We calculated the density of states near the Fermi level and work function of 9 films that contain selenium with LDA, using VASP 6.6.1, and collected the results in the table below. The crystal structures used here had been relaxed beforehand with PBEsol.

| crystal | crystal structure | film | DOS within 0.2 eV of the Fermi level (states/eV per atom) | work function (eV) |
|---|---|---|---|---|
| ZnCuSe2(11-20) | R3m | 7.8 Å | 0.56 | 5.79 |
| Cu2GeSe4(101) | I-42m | 14.3 Å | 0.66 | 5.61 |
| Ni3Te2Se(10-10) | – | 10 Å, Se at the surface | 0.61 | 5.30 |
| PtTeSe(11-20) | P3m1 | 11.8 Å | 0.42 | 5.22 |
| PdSe2(100) | Pa-3 | 12.4 Å | 0.47 | 5.13 |
| Pd4Se(001) | P-42_1c | 11.3 Å | 0.64 | 5.11 |
| MnSe(10-10) | NiAs type | 13.1 Å | 0.92 | 5.00 |
| Fe2TeSe(100) | Pmmn | 5.8 Å | 1.16 | 4.91 |
| TiSnSe(11-20) | P3m1 | 5.0 Å | 1.03 | 4.38 |

Crystals with a higher density of states near the Fermi level tend to have a smaller work function, though not in every case. The trend does not hold for Cu2GeSe4(101) and PdSe2(100). The density of states near the Fermi level is 0.66 states/eV per atom for Cu2GeSe4(101) and 0.47 states/eV per atom for PdSe2(100), while the work function is 5.61 eV for Cu2GeSe4(101), which is larger than the 5.13 eV of PdSe2(100). We see this again when comparing ZnCuSe2(11-20) with PtTeSe(11-20). The density of states near the Fermi level is 0.56 states/eV per atom for ZnCuSe2(11-20) and 0.42 states/eV per atom for PtTeSe(11-20), and the work function is 5.79 eV and 5.22 eV respectively, so ZnCuSe2(11-20) combines the higher density of states near the Fermi level with the larger work function of the two. Looking at the density of states near the Fermi level, Fe2TeSe(100) comes out on top with 1.16 states/eV per atom, and PtTeSe(11-20) comes last with 0.42 states/eV per atom.